### The calculated volume per atom and density of a set of crystals of space group Amm2

Using PET-OMat-S in UPET, we calculated the volume per atom and density of 11 crystals of space group Amm2, and the results are collected in the table below. The mean atomic mass is given by the formula of each crystal, not by the calculations.

| crystal | mean atomic mass (u) | volume per atom (Å³) | density (g/cm³) |
|---|---|---|---|
| Mg6SnSb | 48 | 23.59 | 3.4 |
| Cd4TeSe2S | 96 | 30.48 | 5.2 |
| Y3Sc3FeSb2 | 78 | 24.54 | 5.3 |
| AlIn3BiAs3 | 101 | 30.40 | 5.5 |
| Fe8Te6SeS | 83 | 22.14 | 6.2 |
| GaIn3N4 | 59 | 14.97 | 6.5 |
| Hf2Si2Ge3C | 80 | 20.03 | 6.7 |
| La2Zn6Ge2Sn | 85 | 20.63 | 6.8 |
| Zr3Ru2MoSi3 | 73 | 16.28 | 7.4 |
| CuPt | 129 | 14.67 | 14.6 |
| TaCo4Ir2W | 123 | 12.99 | 15.7 |

A larger volume per atom tends to go with a lower density in this table. The trend is not without exceptions. The volume per atom of AlIn3BiAs3 is larger than that of Mg6SnSb, 30.40 Å³ compared with 23.59 Å³, but the density of AlIn3BiAs3 is higher: 5.5 g/cm³ against 3.4 g/cm³. Because density is the mean atomic mass divided by the volume per atom, heavier atoms can compensate for a looser packing. That is what happens with AlIn3BiAs3: its atoms average 101 u, against 48 u for Mg6SnSb, so it is the denser crystal despite its larger volume per atom. For density, TaCo4Ir2W sits at the upper end of the table with 15.7 g/cm³ and Mg6SnSb at the lower end with 3.4 g/cm³.